### Summary of elastic constant C33, mean nearest-neighbour distance and elastic constant C11 in crystals of four elements

For 20 crystals of four elements, elastic constant C33, mean nearest-neighbour distance and elastic constant C11 were calculated with PBE in VASP and are tabulated below.

```
crystal	structure	C33 (GPa)	mean nearest-neighbour distance (Å)	C11 (GPa)
YPbPO	P4/mmm	105.33	2.75	146.78
Cd2GeSnO6	R3	182.46	2.01	296.58
Zn2BeHgS4	P3m1	149.92	2.29	97.02
LiNiIO6	P312	67.53	1.94	219.43
CaZn6CdS8	P-42m	81.04	2.41	82.01
Li2CdSiS4	I-4	57.19	2.28	56.85
YSc2AlN4	R3m	415.30	2.24	364.25
BaZnSbF	P4/nmm	49.38	2.73	79.93
NaLaSO	P4/nmm	88.43	2.57	120.49
TaCd2BiO6	R-3	181.70	2.09	249.60
Ba2InAgO4	P4/mmm	152.91	2.26	143.61
Be2Cd2Te3Se	R3m	99.55	2.48	72.73
Ga3AsPN	P3m1	180.90	2.21	132.88
MgTiB2O6	R-3	191.85	1.52	330.13
GaBSbAs	P3m1	88.65	2.34	121.55
CaTi2SnO6	P4/mmm	302.58	2.11	308.05
CaLiInF6	P-31c	72.92	2.11	87.93
Ti2InNi2P	R3m	225.17	2.38	217.78
YScInN3	P-3m1	335.21	2.34	330.59
Nb2MnCoSb2	R3m	253.70	2.55	257.97
```

YSc2AlN4 shows the highest elastic constant C33 here (415.30 GPa), while BaZnSbF shows the lowest (49.38 GPa). A higher elastic constant C11 mostly goes with a higher elastic constant C33.

This does not hold for LiNiIO6 and Zn2BeHgS4. Although LiNiIO6 has the higher elastic constant C11 (219.43 GPa against 97.02 GPa), its elastic constant C33 of 67.53 GPa is lower than the 149.92 GPa of Zn2BeHgS4. Crystals that contain nitrogen (3 in all) average 310.47 GPa in elastic constant C33, against 138.25 GPa for the remaining ones.

Such calculations do not establish that each crystal can be made, and some of them exist only on paper.